## Films that contain platinum and their calculated work function, mean nearest-neighbour distance and density of states near the Fermi level

The table below lists the work function, mean nearest-neighbour distance and density of states near the Fermi level of 7 films that contain platinum, all of which were calculated with PBEsol in VASP 6.6.1.

```
crystal          crystal structure                     film  work function (eV)  mean nearest-neighbour distance (Å)  DOS within 0.2 eV of the Fermi level (states/eV per atom)
Al2NiPt(100)                Pmn2_1                    8.2 Å                 4.8                               2.4647                                                       0.42
PtRuRe2Si2(100)             Pmn2_1                    7.9 Å                 5.1                               2.4284                                                       0.71
MgScPtSi(10-10)             P6_3mc                    3.7 Å                 3.0                               2.4525                                                       1.08
Fe2Co2NiPt(010)               Amm2                    3.6 Å                 4.9                               2.4078                                                       1.39
CoNiPt(11-20)                 P3m1                    3.9 Å                 4.9                               2.3811                                                       1.41
Pt2Ru(111)                       –  14 Å, Ru at the surface                 5.4                               2.6799                                                       1.49
Ni4AuPt(110)                     –   8 Å, Au at the surface                 5.2                               2.4206                                                       1.60
```

- The highest density of states near the Fermi level in the table belongs to Ni4AuPt(110) (1.60 states/eV per atom), and the lowest to Al2NiPt(100) (0.42 states/eV per atom).
- The table suggests that a larger work function goes, more often than not, with a higher density of states near the Fermi level.
- This tendency does not hold everywhere. PtRuRe2Si2(100) has a larger work function than Fe2Co2NiPt(010) (5.1 eV against 4.9 eV), yet its density of states near the Fermi level of 0.71 states/eV per atom is lower than the 1.39 states/eV per atom of Fe2Co2NiPt(010).